We calculate the formation energies of 17 crystals of two elements with MS-B86bl, running VASP, and collect the results in this table. The mean atomic mass column needs only the formula of each crystal, not a calculation.

| crystal | structure | mean atomic mass (u) | formation energy (eV/atom) |
|---|---|---|---|
| ZrP | P6_3/mmc | 61 | -1.427 |
| HfP | P6_3/mmc | 105 | -1.296 |
| YGe | Cmcm | 81 | -0.951 |
| CoSi | CsCl type | 44 | -0.444 |
| GaP | wurtzite | 50 | -0.398 |
| TaSi | Pnma | 105 | -0.342 |
| PtSn4 | Ccce | 134 | -0.330 |
| PtSi4 | Ccce | 61 | -0.166 |
| InAs | rock salt | 95 | -0.043 |
| Au8Sn | I4/mmm | 188 | -0.025 |
| TaFe3 | Cu3Au type | 87 | -0.023 |
| TiW | Fd-3m | 116 | -0.021 |
| NbFe3 | Cu3Au type | 65 | 0.034 |
| GaP | NiAs type | 50 | 0.079 |
| Zn2Ge | antifluorite | 68 | 0.093 |
| Zn2Si | antifluorite | 53 | 0.187 |
| VMn3 | Cu3Au type | 54 | 0.212 |

VMn3 has the highest formation energy in the table, at 0.212 eV/atom, and ZrP has the lowest, at -1.427 eV/atom. The formation energy and the mean atomic mass show no clear relation in this table. For the 4 crystals that contain phosphorus, the formation energy averages -0.761 eV/atom, compared with -0.140 eV/atom for the rest.